Computed band gap, electron affinity and ionisation energy across films that contain aluminium

The table below lists the band gap, electron affinity and ionisation energy of 13 films that contain aluminium. All values were calculated with HSE06@PBE in GPAW 26.7.0. Lattice and atomic positions were taken from an earlier relaxation carried out with PBE.

```
crystal	crystal structure	film	band gap (eV)	electron affinity (eV)	ionisation energy (eV)
LaAlO3(100)	I4/mcm	5.4 Å	5.324	1.51	6.830
Al2GaAs2P(010)	Cm	4.0 Å	2.716	3.36	6.078
Al3B3AsN5(11-20)	–	9 Å, As at the surface	2.537	3.37	5.909
NaAlAsI(110)	Fmmm	14.7 Å	1.222	3.40	4.624
GaAlN2(100)	Pmn2_1	4.8 Å	2.770	3.56	6.329
AlAgO2(11-20)	R-3m	8.7 Å	2.667	3.67	6.341
AlAgTeSe(010)	Cc	13.2 Å	2.293	3.74	6.029
AlInSbAs(110)	P222_1	13.1 Å	1.312	3.86	5.173
AlGaInP3(010)	Cm	6.0 Å	1.352	4.57	5.923
Al2InAs3(11-20)	P3m1	6.2 Å	1.043	4.58	5.620
Al3Sb2As(11-20)	P3m1	6.4 Å	0.694	4.69	5.388
Al2Ga3AsP4(100)	Imm2	5.9 Å	1.137	4.78	5.918
Al2GaP3(010)	Cc	5.8 Å	1.102	4.92	6.020
```

As a rule, where the ionisation energy is higher, the band gap is larger too. The ionisation energy of Al2InAs3(11-20) is higher than that of NaAlAsI(110), 5.620 eV compared with 4.624 eV, and still its band gap is smaller: 1.043 eV for Al2InAs3(11-20), 1.222 eV for NaAlAsI(110). The tendency is broken by Al2GaP3(010) and Al3B3AsN5(11-20) as well. Here the higher ionisation energy belongs to Al2GaP3(010), 6.020 eV as opposed to 5.909 eV, whereas the band gap is smaller for Al2GaP3(010) (1.102 eV) than for Al3B3AsN5(11-20) (2.537 eV). Splitting the table into the 7 crystals that contain arsenic and the rest gives mean ionisation energy values of 5.530 eV and 6.245 eV. No crystal here exceeds LaAlO3(100) in ionisation energy, which reaches 6.830 eV, and none falls below NaAlAsI(110), which comes to 4.624 eV.